This section collects the work function and density of states near the Fermi level of 10 films that contain silicon. Every value was obtained from PBEsol calculations carried out in VASP 6.6.1.

| crystal | crystal structure | film | work function (eV) | DOS within 0.2 eV of the Fermi level (states/eV per atom) |
|---|---|---|---|---|
| Cu3Au3Si2(100) | – | 7 Å, Au at the surface | 5.215 | 0.35 |
| WSi2(101) | – | 9 Å, Si at the surface | 5.053 | 0.44 |
| Co2PtSi6(001) | Immm | 5.7 Å | 4.916 | 0.40 |
| Ti2WSi6(100) | – | 8 Å, Si at the surface | 4.240 | 0.47 |
| Ti3VSi2(100) | – | 10 Å, V at the surface | 3.939 | 1.01 |
| Ca2LaSi6(11-20) | – | 12 Å, La at the surface | 3.767 | 0.29 |
| ZrTiSi2(100) | – | 7 Å, Zr at the surface | 3.604 | 0.53 |
| Th2SiGe(010) | – | 12 Å, Th at the surface | 3.454 | 0.89 |
| YbSi(001) | Cmcm | 15.3 Å | 3.404 | 0.27 |
| ZrTa2Si3C6(11-20) | – | 10 Å, Zr at the surface | 3.067 | 0.32 |

Among all entries, the highest density of states near the Fermi level is found for Ti3VSi2(100) and the lowest density of states near the Fermi level for YbSi(001), with values of 1.01 states/eV per atom and 0.27 states/eV per atom respectively. Comparing the work function with the density of states near the Fermi level across the table reveals no clear trend.